### Mean nearest-neighbour distance, formation energy and density of states near the Fermi level of crystals of three elements

Calculated values of mean nearest-neighbour distance, formation energy and density of states near the Fermi level are given for 9 crystals of three elements. The calculations used PBE in VASP 6.6.1.

```
crystal           mean nearest-neighbour distance (Å)  formation energy (eV/atom)  DOS within 0.2 eV of the Fermi level (states/eV per atom)
TiWO4 (I-4m2)                                   1.970                       -2.38                                                        0.3
HfNbSi2 (R-3m)                                  2.607                       -0.39                                                        0.6
Ga3Pt2Sn (R3m)                                  2.613                       -0.54                                                        0.4
Zr3NbN4 (P4/mmm)                                2.250                       -1.54                                                        0.4
HfVN2 (P4/mmm)                                  2.191                       -1.32                                                        0.7
W2MoN3 (Amm2)                                   2.186                       -0.18                                                        0.5
Ta2IrW (P4/mmm)                                 2.786                       -0.32                                                        0.6
Cu2AgRu (P3m1)                                  2.615                        0.28                                                        0.8
Fe2CoPt (Pmmm)                                  2.543                       -0.09                                                        1.1
```

As a tendency, a higher formation energy goes with a higher density of states near the Fermi level. Compare W2MoN3 with HfVN2: the formation energy is -0.18 eV/atom against -1.32 eV/atom, so higher for W2MoN3, while the density of states near the Fermi level of W2MoN3 is lower, 0.5 states/eV per atom against 0.7 states/eV per atom. Values of formation energy range from -2.38 eV/atom for TiWO4 to 0.28 eV/atom for Cu2AgRu.